Computed density, effective electron mass and band gap for crystals that contain sulfur

The entries in the table are the density, effective electron mass and band gap of 10 crystals that contain sulfur, computed with r2SCAN in VASP. The mean atomic mass in the table is not a result of the calculations but follows directly from the chemical formula.

| crystal | density (g/cm³) | electron mass (mₑ) | mean atomic mass (u) | band gap (eV) |
|---|---|---|---|---|
| CdCu2GeSe2S2 (C2) | 5.185 | 0.08 | 67 | 0.45 |
| Pb2SeS (P-4m2) | 5.746 | 0.44 | 131 | 0.60 |
| AlGaIn6S8 (Amm2) | 4.193 | 0.41 | 65 | 0.97 |
| Mg2ZnHgTe3S (Pmm2) | 5.078 | 0.15 | 91 | 1.03 |
| Rb2Pt3Se2S2 (Cmmm) | 6.777 | 0.79 | 109 | 1.40 |
| Zr3Hf3S2N6O (Cm) | 7.979 | 0.58 | 65 | 1.57 |
| IrHS2 (R3m) | 6.383 | 0.49 | 64 | 1.62 |
| Mg4Ga2Ag2Se7S (Pm) | 4.282 | 0.19 | 65 | 2.14 |
| MgZn5Se3S3 (P3m1) | 4.371 | 0.18 | 57 | 2.18 |
| Zn5Se2S3 (I-4m2) | 4.646 | 0.16 | 58 | 2.24 |

Of the crystals listed, Zn5Se2S3 has the largest band gap, 2.24 eV, and CdCu2GeSe2S2 the smallest, 0.45 eV. The mean atomic mass and the band gap run roughly against each other: a higher mean atomic mass usually comes with a smaller band gap.

The trend does not hold for Rb2Pt3Se2S2 and CdCu2GeSe2S2. With 109 u, Rb2Pt3Se2S2 has the higher mean atomic mass (against 67 u for CdCu2GeSe2S2), but its band gap is larger: 1.40 eV against 0.45 eV. The 3 crystals that contain zinc have a mean band gap of 1.82 eV, compared with 1.25 eV for the rest.